Calculated density, formation energy and band gap for crystals of space group P-3m1

Here are 13 crystals of space group P-3m1. For each I give the density, formation energy and band gap as I calculated them at the PBEsol+D3(BJ) level with GPAW.

| crystal | density (g/cm³) | formation energy (eV/atom) | band gap (eV) |
|---|---|---|---|
| Ga3Cu2 | 7.8 | -0.075 | 0.0 |
| BaSr2Hg3 | 8.5 | -0.598 | 0.0 |
| SrAl2GaSi | 3.6 | -0.215 | 0.0 |
| InAg2Au | 12.6 | 0.002 | 0.0 |
| Ag2AuSn | 12.3 | 0.016 | 0.0 |
| CdAg2Au | 13.0 | -0.049 | 0.0 |
| Ag2AuSb | 12.1 | 0.094 | 0.0 |
| Al3Cu2 | 4.9 | -0.141 | 0.0 |
| BaMg2Sb2 | 4.7 | -0.774 | 0.7 |
| Mg3As2 | 3.7 | -0.611 | 0.8 |
| BaCa2Sb2 | 4.3 | -1.054 | 1.0 |
| Mg3P2 | 2.4 | -0.665 | 1.0 |
| Li6NCl3 | 2.0 | -1.386 | 1.9 |

Of all the crystals here, CdAg2Au has the highest density, 13.0 g/cm³, and Li6NCl3 the lowest density, 2.0 g/cm³. Where the formation energy is higher, the density is mostly higher as well. Compare SrAl2GaSi with BaMg2Sb2. The formation energy of SrAl2GaSi is -0.215 eV/atom, that of BaMg2Sb2 -0.774 eV/atom, but the density of SrAl2GaSi, 3.6 g/cm³, is lower than that of BaMg2Sb2, 4.7 g/cm³. For the 4 crystals that contain silver I get a mean density of 12.5 g/cm³, against 4.7 g/cm³ for all the others.

Band gaps calculated with PBEsol+D3(BJ) are usually smaller than measured ones.